## Computed substitution energy and density of states near the Fermi level for a set of point defects in crystals that contain nitrogen

The substitution energy and density of states near the Fermi level in this table belong to 16 point defects in crystals that contain nitrogen and result from calculations with PBE in VASP 6.6.1.

```
crystal	crystal structure	defect	substitution energy (eV)	DOS within 0.4 eV of the Fermi level (states/eV per atom)
Al3GaPN3	P3m1	In-doped, cell of 32 atoms	2.53	0.09
In3AsPN	P3m1	O-doped, cell of 24 atoms	-3.04	0.12
NbN	NiAs type	V-doped, cell of 36 atoms	0.38	0.23
TaN	P6_3/mmc	In-doped, cell of 32 atoms	4.82	0.24
La2PN	R-3m	Pr-doped, cell of 28 atoms	-0.22	0.28
HfTiCN	P4/mmm	Bi-doped, cell of 32 atoms	7.85	0.28
Nb2W3C2N3	P-6m2	P-doped, cell of 40 atoms	1.22	0.29
Zr4CN3	R-3m	Nb-doped, cell of 32 atoms	1.11	0.29
Hf4CN3	Pm-3m	H-doped, cell of 32 atoms	3.31	0.29
NbMoCN	P3m1	Hf-doped, cell of 36 atoms	-0.06	0.37
HfTi3CN3	P4/mmm	S-doped, cell of 32 atoms	1.28	0.38
MoN	P6_3mc	Cl-doped, cell of 32 atoms	3.69	0.43
VMo3N4	P-3m1	Ti-doped, cell of 32 atoms	-1.01	0.43
Hf3TiN2	Cc	Nb-doped, cell of 36 atoms	0.37	0.47
W3MoN4	Cm	B-doped, cell of 24 atoms	-1.47	0.49
TiMoN2	P6_3/mmc	In-doped, cell of 32 atoms	3.96	0.54
```

The density of states near the Fermi level and the substitution energy show no clear relation in this table.

The defects here are neutral, and the pure elements serve as the reference for the exchanged atoms.